The table below lists the mean nearest-neighbour distance, lattice parameter c and formation energy of 6 crystals of space group P-42m that contain tellurium. All values were calculated with PBE in VASP.

| crystal | mean nearest-neighbour distance (Å) | c (Å) | formation energy (eV/atom) |
|---|---|---|---|
| Ga2FeTe4 | 2.623 | 6.09 | −0.1868 |
| Cu2AuAsTe4 | 2.618 | 6.11 | −0.0161 |
| Ga2CoTe4 | 2.592 | 5.96 | −0.1788 |
| Ga2NiTe4 | 2.556 | 6.15 | −0.2050 |
| Zn4TeSe2O | 2.266 | 5.60 | −0.6765 |
| Zn4TeSeO2 | 2.210 | 5.13 | −0.7727 |

The mean nearest-neighbour distance ranges from 2.210 Å for Zn4TeSeO2 to 2.623 Å for Ga2FeTe4. Broadly, the mean nearest-neighbour distance follows the formation energy: a higher formation energy mostly goes with a larger mean nearest-neighbour distance. One exception is Cu2AuAsTe4. Its formation energy is higher than that of Ga2FeTe4 (−0.0161 eV/atom against −0.1868 eV/atom), yet its mean nearest-neighbour distance is smaller (2.618 Å against 2.623 Å).